## Results for films that contain aluminium: electron affinity, ionisation energy and minimum direct gap

Calculations with r2SCAN+rVV10, carried out in the unnamed code, provided the electron affinity, ionisation energy and minimum direct gap of the 9 films that contain aluminium given in the table. All calculations were performed on structures previously relaxed with PBEsol.

| crystal | crystal structure | film | electron affinity (eV) | ionisation energy (eV) | minimum direct gap (eV) |
|---|---|---|---|---|---|
| NaLiAl2Se4(110) | C222_1 | 13.2 Å | 2.8 | 5.737 | 2.982 |
| AlGaInSb2P(110) | C222_1 | 17.2 Å | 3.7 | 4.687 | 0.953 |
| AlIn4As2P3(11-20) | R3m | 8.3 Å | 3.9 | 5.458 | 1.650 |
| AlGa4SbAs4(010) | Cm | 8.1 Å | 4.0 | 5.196 | 1.158 |
| AlInAsP(11-20) | R3m | 12.2 Å | 4.1 | 5.398 | 1.683 |
| Al3Ga2Sb5(100) | C2 | 19.4 Å | 4.1 | 4.697 | 0.678 |
| Al2GaSb3(11-20) | P3m1 | 8.7 Å | 4.1 | 4.994 | 1.312 |
| AlInCu2O4(10-10) | P-3m1 | 5.3 Å | 4.1 | 5.028 | 1.539 |
| AlIn2Cu3O6(100) | C2/m | 10.1 Å | 4.4 | 4.995 | 1.062 |

The minimum direct gap is largest for NaLiAl2Se4(110) (2.982 eV) and smallest for Al3Ga2Sb5(100) (0.678 eV). Where the minimum direct gap is larger, the ionisation energy is mostly higher too.

Counter to this tendency, the ionisation energy of AlGaInSb2P(110) (4.687 eV) is lower than that of Al3Ga2Sb5(100) (4.697 eV), even though the minimum direct gap of AlGaInSb2P(110) is larger (0.953 eV vs 0.678 eV). Averaged over the 4 crystals that contain gallium, the minimum direct gap is 1.025 eV. For the other crystals, the average is 1.783 eV.